The table below lists the density of states near the Fermi level, Fermi velocity, mean nearest-neighbour distance and density of 7 crystals with the bcc structure, as calculated with revPBE in GPAW 26.7.0.

```
crystal  DOS within 0.2 eV of the Fermi level (states/eV per atom)  mean Fermi velocity (×10⁵ m/s)  mean nearest-neighbour distance (Å)  density (g/cm³)
Mn                                                           2.043                             2.5                               2.4415            8.143
Co                                                           1.470                             3.3                               2.4553            8.588
Ru                                                           2.086                             3.5                               2.6530           11.675
Nb                                                           1.567                             5.4                               2.8757            8.428
W                                                            0.456                             7.9                               2.7639           18.783
Sb                                                           0.637                            13.9                               3.2889            7.383
Al                                                           0.436                            15.9                               2.8143            2.611
```

In general, a larger mean nearest-neighbour distance goes along with a higher Fermi velocity in these crystals, with some exceptions. A counterexample appears with Nb and W: with 2.8757 Å against 2.7639 Å, Nb has the larger mean nearest-neighbour distance, and still its Fermi velocity is lower, at 5.4 ×10⁵ m/s compared with 7.9 ×10⁵ m/s. Of the crystals in the table, Sb has the largest mean nearest-neighbour distance, at 3.2889 Å, and Mn the smallest mean nearest-neighbour distance, at 2.4415 Å. revPBE usually gives volumes slightly larger than measured, and so densities slightly too low.